SIESTA was used with PBE to calculate Fermi velocity and density of states near the Fermi level. The calculations cover 14 crystals that contain copper. The table below gives the results. PBEsol was used for an earlier relaxation of the crystal structures. The mean atomic mass is not a calculated result. It follows directly from the chemical formula.

\begin{tabular}{lrrrr}
\hline
crystal & structure & mean Fermi velocity (×10⁵ m/s) & DOS within 0.2 eV of the Fermi level (states/eV per atom) & mean atomic mass (u) \\
\hline
Cu3Au & R-3m & 11.1 & 0.3 & 97 \\
MnCu3 & Cmmm & 4.5 & 0.5 & 61 \\
ZnCu3 & Pmmm & 9.5 & 0.3 & 64 \\
AlCuWMo & F-43m & 5.3 & 0.5 & 93 \\
TiCuAgW & P4mm & 3.1 & 0.8 & 101 \\
CuPtIr & half-Heusler & 2.4 & 1.8 & 150 \\
NiCu2Pt & Pmm2 & 2.8 & 1.0 & 95 \\
Ti2CuRu & P4/mmm & 2.7 & 0.9 & 65 \\
AlCuAg & Imm2 & 11.2 & 0.2 & 66 \\
Al2CuRu & P4/mmm & 6.6 & 0.3 & 55 \\
Nb2CuRu & P4/mmm & 3.3 & 0.8 & 88 \\
NiCuTeSe & R3m & 5.3 & 0.6 & 82 \\
FeCuTeSe & R3m & 3.6 & 0.7 & 81 \\
Al2CoCu & P4/mmm & 4.6 & 0.5 & 44 \\
\hline
\end{tabular}

The density of states near the Fermi level and the Fermi velocity mostly move in opposite directions. Where the density of states near the Fermi level is higher, the Fermi velocity is usually lower. The tendency does not hold for every pair. For NiCuTeSe, the density of states near the Fermi level is higher than for MnCu3 (0.6 states/eV per atom and 0.5 states/eV per atom), but the Fermi velocity is higher (5.3 ×10⁵ m/s and 4.5 ×10⁵ m/s).